**A comparison of surface energy and net spin moment per atom among films that contain copper**

For 11 films that contain copper, the surface energy and net spin moment per atom were calculated with PBE using VASP, and the results are collected in the following table.

```
crystal,crystal structure,film,surface energy (J/m²),net moment per atom (μB)
CrCuAsBr(11-20),R3m,7.4 Å,0.068,0.750
Cu2P2O7(110),C2/m,5.2 Å,0.324,0.182
AlCoCu(110),half-Heusler,9.8 Å,0.381,0.316
EuCuO2(11-20),R-3m,3.7 Å,0.590,1.500
MnCuAs(010),Pnma,7.4 Å,0.848,1.207
GdCuAs2(100),P4/nmm,7.9 Å,1.002,1.744
MgCu2O3(010),Pmmn,19.0 Å,1.185,0.069
CeCu2SiGe(100),I4mm,4.1 Å,1.391,0.181
Co3Cu2(001),Immm,12.6 Å,1.683,0.987
VAlCoCu(110),P4mm,7.8 Å,1.780,0.013
CoNiCu(11-20),P3m1,3.8 Å,2.042,0.859
```

Here the net spin moment per atom varies without any evident dependence on the surface energy. The two ends of the range in net spin moment per atom are marked by GdCuAs2(100), with 1.744 μB, and by VAlCoCu(110), with 0.013 μB. Separating the table into the 3 crystals that contain arsenic and the rest gives mean values of the net spin moment per atom of 1.234 μB and 0.513 μB respectively.